Crystals of three elements: density and Young's modulus

This table gathers 15 crystals of three elements and gives the density and Young's modulus of each, as PET-OMat-S predicts them in UPET 0.3.1.

| crystal | structure | density (g/cm³) | Young's modulus (GPa) |
|---|---|---|---|
| Al4GaSb5 | Cm | 4.3 | 71.2 |
| TaNbGa6 | Cmmm | 8.9 | 194.2 |
| NaInTe2 | R-3m | 5.2 | 38.1 |
| Pb7Te6Se | C2/m | 7.9 | 45.6 |
| GaIn3N4 | Amm2 | 6.5 | 163.4 |
| MnCo2Ni | Pmm2 | 8.7 | 208.5 |
| TiPdTe4 | P-3m1 | 6.8 | 31.8 |
| HfNb5B4 | P4/m | 8.7 | 373.2 |
| MgV2C2 | P4mm | 3.5 | 63.9 |
| Li4InH4 | I4/m | 2.5 | 58.5 |
| HfNb3N4 | C2/m | 9.6 | 406.9 |
| TaNb5N6 | Pmm2 | 9.1 | 525.7 |
| Mn2NiSn | Ama2 | 8.5 | 155.0 |
| PdIrGe2 | P2_1 | 11.9 | 102.0 |
| CoNi2Pd | I-4m2 | 9.8 | 208.7 |

- The Young's modulus ranges from 31.8 GPa for TiPdTe4 up to 525.7 GPa for TaNb5N6.
- Crystals with a higher Young's modulus mostly have a higher density as well.
- Compare HfNb5B4 with PdIrGe2. The Young's modulus is higher for HfNb5B4, 373.2 GPa against 102.0 GPa, and still the density of HfNb5B4 is lower: 8.7 g/cm³ against 11.9 g/cm³.